### Crystals that contain gallium compared by minimum direct gap and density

The table below lists the calculated minimum direct gap and density of 11 crystals that contain gallium. All values were obtained with PBE in GPAW.

```
crystal             minimum direct gap (eV)  density (g/cm³)
K3GaTe3 (P2_1/c)                      1.752              3.4
K3GaS3 (P2_1/c)                       2.783              2.3
GaIn2P3 (I-4m2)                       0.635              4.4
Ga4GeS8 (C2/m)                        0.824              3.3
Cs2GaAgCl6 (P-3m1)                    2.305              3.4
AlGa2As3 (P6_3mc)                     0.509              4.5
AlGa2SbAs2 (I-4m2)                    0.174              4.7
GaCd2CuS4 (I-42m)                     0.489              4.5
AlGa2P3 (Imm2)                        1.912              3.4
Al2GaAsP2 (P3m1)                      1.530              3.3
ScGaCu2O4 (P-3m1)                     1.328              5.2
```

The highest density in the table belongs to ScGaCu2O4, at 5.2 g/cm³, and the lowest to K3GaS3, at 2.3 g/cm³. When the crystals are compared pairwise, the one with the larger minimum direct gap mostly has the lower density. Not every pair follows the rule. For K3GaTe3 the minimum direct gap is 1.752 eV and for Ga4GeS8 it is 0.824 eV, yet the density of K3GaTe3 (3.4 g/cm³) is higher than that of Ga4GeS8 (3.3 g/cm³).